## Heat capacity at 300 K, entropy at 298 K and linear thermal expansion coefficient at 300 K of elemental crystals

We calculated the heat capacity at 300 K, entropy at 298 K and linear thermal expansion coefficient at 300 K of 11 elemental crystals with PBEsol, using VASP. The table collects the results.

```
crystal  structure  isobaric heat capacity at 300 K (J/(K·mol of atoms))  entropy at 298 K (J/(K·mol of atoms))  linear thermal expansion at 300 K (×10⁻⁶/K)
La             fcc                                                 25.97                                   59.2                                         2.88
In          I4/mmm                                                 26.72                                   57.7                                        30.26
In            Cmce                                                 25.50                                   51.8                                        21.01
Au             hcp                                                 25.78                                   48.3                                        14.84
Ag             fcc                                                 25.31                                   41.3                                        16.67
Pt             fcc                                                 25.79                                   40.9                                         8.29
Ga            Cmce                                                 24.84                                   40.7                                        18.99
Pd             hcp                                                 25.83                                   37.5                                        10.75
Re             hcp                                                 24.82                                   36.5                                         5.51
Os             hcp                                                 24.23                                   31.9                                         4.72
Si        I4_1/amd                                                 22.92                                   26.0                                        11.83
```

The heat capacity at 300 K ranges from 22.92 J/(K·mol of atoms) for Si up to 26.72 J/(K·mol of atoms) for In (I4/mmm). Crystals with a higher entropy at 298 K mostly have a higher heat capacity at 300 K too. Pd and In (Cmce) are one counterexample. The entropy at 298 K of In (Cmce) (51.8 J/(K·mol of atoms)) is higher than that of Pd (37.5 J/(K·mol of atoms)), but the heat capacity at 300 K of In (Cmce) (25.50 J/(K·mol of atoms)) is lower than that of Pd (25.83 J/(K·mol of atoms)).